## Formation energy, net spin moment per atom, density and band gap for crystals that contain oxygen

The table below lists the formation energy, net spin moment per atom, density and band gap of 7 crystals that contain oxygen, calculated with rev-vdW-DF2 in VASP.

\begin{tabular}{lrrrr}
\hline
crystal & formation energy (eV/atom) & net moment per atom (μB) & density (g/cm³) & band gap (eV) \\
\hline
MnSeO4 (Cmcm) & -1.01 & 0.83 & 4.18 & 0.000 \\
AlCoAs2O6 (Pmm2) & -1.44 & 0.40 & 4.77 & 0.363 \\
Cr2GePbO6 (P4mm) & -1.66 & 0.40 & 6.38 & 0.000 \\
AlCoBi2O6 (Pmm2) & -1.71 & 0.40 & 7.82 & 0.171 \\
AlFeCl2O2 (Pmm2) & -1.81 & 0.68 & 3.34 & 0.000 \\
MnOF (Pnma) & -2.05 & 1.33 & 4.38 & 0.000 \\
La2AlFeO6 (Pmmm) & -3.09 & 0.20 & 6.88 & 0.000 \\
\hline
\end{tabular}

For density, the extremes are AlCoBi2O6 with 7.82 g/cm³ and AlFeCl2O2 with 3.34 g/cm³. Across the table, net spin moment per atom and density tend to move in opposite directions: where the net spin moment per atom is larger, the density is mostly lower. For MnOF and AlFeCl2O2, the tendency is reversed. Although MnOF has the larger net spin moment per atom (1.33 μB against 0.68 μB), its density of 4.38 g/cm³ is higher than that of AlFeCl2O2, 3.34 g/cm³.